### Calculated Debye temperature and mean nearest-neighbour distance of crystals that contain rubidium

The table below contains 6 crystals that contain rubidium, together with their Debye temperature and mean nearest-neighbour distance as calculated in SIESTA with RPBE. The mean atomic mass is not a result of the calculations, but follows directly from the formula.

```
crystal           structure  mean atomic mass (u)  elastic Debye temperature (K)  mean nearest-neighbour distance (Å)
RbHgF3     cubic perovskite                  68.6                         211.62                                 2.52
RbNiF3     cubic perovskite                  40.2                         397.62                                 2.27
Rb2CdHgF6             Fm-3m                  59.8                         242.22                                 2.47
RbPb2PBr2             P-6m2                 115.1                         150.94                                 3.25
RbCdF3     cubic perovskite                  51.0                         253.50                                 2.46
CsRbPtCl6             F-43m                  69.6                         134.64                                 2.68
```

On the whole, a larger mean nearest-neighbour distance goes together with a lower Debye temperature in this table. One exception concerns RbPb2PBr2 and CsRbPtCl6. The mean nearest-neighbour distance is larger for RbPb2PBr2 (3.25 Å) than for CsRbPtCl6 (2.68 Å), while the Debye temperature of RbPb2PBr2, at 150.94 K, is higher than that of CsRbPtCl6, at 134.64 K. The Debye temperature is highest for RbNiF3, at 397.62 K, and lowest for CsRbPtCl6, at 134.64 K.